On the band gap and effective electron mass of crystals that contain oxygen

Below are band gap and effective electron mass of 12 crystals that contain oxygen, all computed with PBEsol using CP2K 2026.2. The geometries come from an earlier r2SCAN relaxation.

```
crystal	structure	band gap (eV)	electron mass (mₑ)
Hf2SiGeO8	I-4	4.5	1.210
InPO4	P3_121	3.1	0.487
LiZr2AlO6	Pmm2	2.1	0.535
Zr3GeO8	Pmmm	1.2	0.349
SrTiAl2O6	R32	1.9	1.391
ZrGeO4	P2_1/c	2.4	0.505
HfTiPb2O6	Fm-3m	2.2	0.765
CdSiO3	C2/m	1.6	0.277
SrPt2PbO6	P-6m2	0.9	0.722
SiGeO4	P-42_1m	2.9	0.343
YNbO4	P2/c	3.4	1.814
Si2GeO6	C2	4.8	0.513
```

Sorting by the effective electron mass gives no clear trend in the band gap. Similar effective electron mass, different band gap: Zr3GeO8 has 0.349 mₑ and 1.2 eV, SiGeO4 has 0.343 mₑ and 2.9 eV.